Calculated maximum gap near the Fermi level and defect formation energy for point defects in crystals that contain tantalum

This section reports calculated maximum gap near the Fermi level and defect formation energy for 16 point defects in crystals that contain tantalum. All values come from PBE calculations carried out in CP2K.

```
crystal,crystal structure,defect,max. gap near the Fermi level (eV),defect formation energy (eV)
LaTaO4,P2_1/c,"Ta vacancy, cell of 23 atoms",2.441,14.035
TaNbAl2Pb4O12,I4/mmm,"Al interstitial, cell of 41 atoms",1.003,2.588
Li2TaNbO6,R3,"Li-on-Ta antisite, cell of 40 atoms",3.356,13.586
TaAsO5,P4/nmm,"Ta interstitial, cell of 29 atoms",2.148,-1.924
YScTa2O8,P2,"O interstitial, cell of 25 atoms",3.716,1.347
TaNbB2O8,I-4m2,"Nb-on-Ta antisite, cell of 48 atoms",2.748,1.163
TaNb2BiO10,Amm2,"O vacancy (site 3 of 6), cell of 27 atoms",1.651,-1.088
K2TaNbO6,Fm-3m,"K interstitial, cell of 31 atoms",1.547,5.283
Y2TaNbO8,C2,"O vacancy (site 4 of 4), cell of 23 atoms",2.718,6.078
TaCu3S4,P-43m,"S interstitial, cell of 33 atoms",1.440,1.409
Ta2O5,Pbam,"O vacancy (site 3 of 3), cell of 27 atoms",2.083,6.267
Ta2Cd2O7,Fd-3m,"O vacancy (4-fold site), cell of 43 atoms",0.936,3.567
LiTaO3,R-3,"Li vacancy, cell of 39 atoms",4.422,5.427
TaNbO5,Pmm2,"Ta-on-Nb antisite, cell of 28 atoms",2.011,-0.979
TaCuO3,Cmcm,"O vacancy (2-fold site), cell of 29 atoms",1.318,5.368
Lu2TaNbSi4O16,P-4m2,"O vacancy (site 1 of 4), cell of 23 atoms",1.079,4.938
```

Within this set, knowing the maximum gap near the Fermi level of a crystal says little about its defect formation energy. In terms of maximum gap near the Fermi level, the Li vacancy in LiTaO3 (4.422 eV) and the O vacancy in Ta2Cd2O7 (0.936 eV) mark the two ends of the range. The defects are neutral, and their energies are for atoms exchanged with the pure elements.